In this example, GPAW and PBEsol+D3(BJ) were used to calculate the ionisation energy, band gap and electron affinity for 16 films with (11-20) faces, and the results are collected in the table below. These calculations start from structures that had already been relaxed with PBE.

| crystal | crystal structure | film | ionisation energy (eV) | band gap (eV) | electron affinity (eV) |
|---|---|---|---|---|---|
| AlH3(11-20) | R-3c | 6.7 Å | 6.4 | 2.1 | 4.26 |
| ZnCdSeS(11-20) | P3m1 | 4.1 Å | 6.2 | 2.5 | 3.71 |
| MgZnSeS(11-20) | P3m1 | 10.1 Å | 6.1 | 2.4 | 3.72 |
| Zn2SeS(11-20) | P3m1 | 9.9 Å | 6.0 | 2.0 | 3.91 |
| GaAlN2(11-20) | P3m1 | 7.9 Å | 5.8 | 2.1 | 3.69 |
| ZnSiN2(11-20) | R3m | 6.1 Å | 5.7 | 1.4 | 4.32 |
| GaInP2(11-20) | R3m | 8.1 Å | 5.4 | 1.3 | 4.01 |
| In2AsP(11-20) | R3m | 4.3 Å | 5.3 | 1.7 | 3.63 |
| HgZnTe2(11-20) | R3m | 4.5 Å | 5.3 | 1.7 | 3.53 |
| HgGeAsN(11-20) | P3m1 | 3.9 Å | 5.2 | 1.6 | 3.58 |
| In2SbAs(11-20) | P3m1 | 9.0 Å | 4.9 | 0.9 | 4.09 |
| SiPbC2(11-20) | R3m | 3.4 Å | 4.9 | 0.6 | 4.31 |
| GaInSbAs(11-20) | R3m | 6.6 Å | 4.8 | 0.3 | 4.50 |
| GaInSb2(11-20) | P3m1 | 9.1 Å | 4.8 | 0.9 | 3.90 |
| AlBAs2(11-20) | R3m | 13.0 Å | 4.7 | 0.2 | 4.46 |
| Cs2HF(11-20) | R-3m | 8.8 Å | 3.1 | 2.4 | 0.68 |

As a general pattern, the electron affinity tends to be smaller where the band gap is larger. Some crystals may not follow it. Looking closely, MgZnSeS(11-20) and HgZnTe2(11-20) do not fit the pattern. The band gap is 2.4 eV for MgZnSeS(11-20) and 1.7 eV for HgZnTe2(11-20), while the electron affinity is 3.72 eV for MgZnSeS(11-20) and 3.53 eV for HgZnTe2(11-20), so the electron affinity of MgZnSeS(11-20) is larger. Looking down the column, GaInSbAs(11-20) has the largest electron affinity in the table (4.50 eV), while Cs2HF(11-20) has the smallest (0.68 eV).